# Table of calculated effective electron mass and band gap: crystals of space group Amm2

The values in this table come from LDA calculations in GPAW 26.7.0 and cover the effective electron mass and band gap of 11 crystals of space group Amm2. The crystal structures come from a prior relaxation with PBE. The formula alone fixes the mean atomic mass, so this column is not a calculated result.

```
crystal	electron mass (mₑ)	band gap (eV)	mean atomic mass (u)
Li8TiGeO8	0.92	4.348	16.89
Li8GePbO8	0.62	1.849	25.74
MgZn2CdO4	0.17	0.636	41.43
Sc2Ga3InN6	0.13	0.500	41.50
GeSnO3	0.36	0.880	47.87
BaSrZr2O6	0.52	3.119	50.34
TaSbO5	0.47	0.933	54.67
ZrHf2SnO8	0.63	2.827	57.91
Cs2Sn2Br3Cl3	0.19	0.983	84.93
ScBi3Se2O4	0.53	1.090	89.38
TaPb2BiO6	0.58	1.701	90.03
```

In general, the effective electron mass rises with the band gap, although not in every case. BaSrZr2O6 departs from this tendency: its band gap is larger than that of Li8GePbO8 (3.119 eV against 1.849 eV), yet its effective electron mass is smaller (0.52 mₑ against 0.62 mₑ). Of all entries, Li8TiGeO8 reaches the largest band gap (4.348 eV), while Sc2Ga3InN6 shows the smallest (0.500 eV).